### Computed volume per atom and density of selected crystals of space group Cmme

Listed here are 14 crystals of space group Cmme with their volume per atom and density. The values were calculated with PBEsol, using VASP. The column of mean atomic mass is fixed by the formula of each crystal and is not a computed result.

```
crystal    volume per atom (Å³)  mean atomic mass (u)  density (g/cm³)
YSc2AlN4                 11.465                 32.73             4.74
MnFeCo                   10.778                 56.57             8.72
Fe2Ni                    10.784                 56.79             8.74
HfCoNiSi2                13.081                 70.46             8.94
CrMo                     13.373                 73.97             9.19
FeMo                     13.270                 75.90             9.50
HfCoRuSi2                14.100                 78.93             9.30
HfCoPdSi2                14.147                 80.00             9.39
CuAuO                    14.806                 92.17            10.34
TaCoIrSi2                13.626                 97.65            11.90
HfCoPtSi2                14.228                 97.73            11.41
InAuO                    19.700                109.26             9.21
TaWMo4                   15.737                124.77            13.17
TiAlW4                   15.540                135.03            14.43
```

Of the crystals listed, InAuO has the largest volume per atom, at 19.700 Å³, and MnFeCo the smallest, at 10.778 Å³. A higher mean atomic mass generally goes with a larger volume per atom in this table, with some exceptions. One exception is TaCoIrSi2: its mean atomic mass of 97.65 u is higher than the 80.00 u of HfCoPdSi2, but its volume per atom, 13.626 Å³, is smaller than that of HfCoPdSi2, 14.147 Å³. Another exception concerns TiAlW4 and InAuO. Of the two, TiAlW4 has the higher mean atomic mass, 135.03 u as opposed to 109.26 u, whereas its volume per atom is smaller: 15.540 Å³ for TiAlW4 and 19.700 Å³ for InAuO. It should be borne in mind that calculations of this sort cannot establish whether all of these crystals can be made. Some exist only on paper.